# Films that contain oxygen: surface energy and mean nearest-neighbour distance

We calculated the surface energy and mean nearest-neighbour distance of 14 films that contain oxygen. The method was PET-OMat-S+D3(BJ), and the program was UPET 0.3.1.

```
crystal        crystal structure    film  surface energy (J/m²)  mean nearest-neighbour distance (Å)
HfSiO4(010)                 Cmmm   9.8 Å                   1.78                               1.8580
Sc2O3(0001)                 R-3c   7.2 Å                   1.55                               2.0374
NaCoO2(11-20)               R-3m   8.7 Å                   1.55                               1.9953
TiO2(001)                   Pbcn   7.3 Å                   1.52                               1.8602
SnO2(100)                 rutile   7.2 Å                   1.43                               2.0462
Cu2O(111)                  Pn-3m  10.0 Å                   1.20                               1.8359
Sc2Si2O7(110)               C2/m   5.1 Å                   1.17                               1.7139
LiNbO3(11-20)                R3c   5.1 Å                   1.13                               1.8723
ZnO(10-10)              wurtzite   5.6 Å                   1.09                               1.8937
MgVO3(010)                  Cmcm  10.1 Å                   0.99                               1.8449
Na3VO4(100)                I-42m  12.5 Å                   0.99                               1.9280
LaZnSbO(100)              P4/nmm   6.3 Å                   0.94                               2.4633
V2O5(010)                   Pmmn   5.8 Å                   0.84                               1.7266
Ag2O(111)                  Pn-3m  10.9 Å                   0.73                               2.0623
```

In this table, the mean nearest-neighbour distance and the surface energy show no clear relation. SnO2(100) and Ag2O(111) have nearly the same mean nearest-neighbour distance: 2.0462 Å and 2.0623 Å. Their surface energy differs clearly, 1.43 J/m² against 0.73 J/m².